The table lists 9 crystals of space group R3m that contain oxygen with their effective hole mass, minimum optical phonon frequency and maximum zone-centre phonon frequency without LO shift. All values were calculated with PBEsol in VASP.

| crystal | hole mass (mₑ) | min. optical phonon at Γ (cm⁻¹) | max. phonon at Γ, no LO shift (cm⁻¹) |
|---|---|---|---|
| AlInO3 | 4.3 | 179.89 | 647.58 |
| YAlO3 | 3.5 | 195.83 | 673.81 |
| Mg3Al2O6 | 2.8 | 81.99 | 740.02 |
| CaTiO3 | 1.2 | 18.36 | 631.17 |
| ScAlMgO4 | 0.9 | 140.61 | 718.90 |
| CsIO3 | 0.9 | 81.09 | 724.75 |
| ZrHfPb2O6 | 0.8 | −83.09 | 805.01 |
| Tl3SbO3 | 0.8 | 20.16 | 572.50 |
| ZnGaTlO4 | 0.6 | 72.29 | 598.17 |

AlInO3 has the largest effective hole mass in the table, 4.3 mₑ. ZnGaTlO4 has the smallest, 0.6 mₑ. Crystals with a larger effective hole mass mostly have a higher minimum optical phonon frequency as well. There are exceptions. Among the departures from this tendency is CaTiO3. Its effective hole mass of 1.2 mₑ exceeds the 0.6 mₑ of ZnGaTlO4, whereas its minimum optical phonon frequency (18.36 cm⁻¹) is lower than the 72.29 cm⁻¹ found for ZnGaTlO4. Split the table in two. The 4 crystals that contain aluminium have a mean effective hole mass of 2.9 mₑ. The remaining ones average 0.9 mₑ.

A negative value in this table marks an imaginary phonon frequency. An imaginary frequency means that the structure is not stable in this form.